## Crystals with the rock-salt structure and their lattice parameter a and cohesive energy

We calculated the lattice parameter a and cohesive energy of 7 crystals with the rock-salt structure with AFQMC in the unnamed code. The results are collected in the table below. The column with the mean atomic mass was not calculated. It is obtained from the formula of each crystal.

| crystal | a (Å) | cohesive energy (eV/atom) | mean atomic mass (u) |
|---|---|---|---|
| BeO | 3.6248 | 5.667 | 12.5 |
| MgO | 4.2094 | 5.183 | 20.2 |
| CaO | 4.8074 | 5.514 | 28.0 |
| SrO | 5.1524 | 5.224 | 51.8 |
| MgS | 5.1870 | 4.021 | 28.2 |
| BaO | 5.5351 | 5.108 | 76.7 |
| PbTe | 6.4582 | 3.256 | 167.4 |

The largest lattice parameter a in the table belongs to PbTe (6.4582 Å), and the smallest to BeO (3.6248 Å). When the crystals are compared by mean atomic mass, those with a higher mean atomic mass mostly also have a larger lattice parameter a. SrO and MgS do not follow this tendency. SrO has the higher mean atomic mass (51.8 u against 28.2 u), but its lattice parameter a is smaller (5.1524 Å against 5.1870 Å). The series BeO 3.6248 Å, MgO 4.2094 Å, CaO 4.8074 Å, SrO 5.1524 Å, BaO 5.5351 Å differs in one element only, which moves down a group of the periodic table. Along the series the lattice parameter a increases at every step.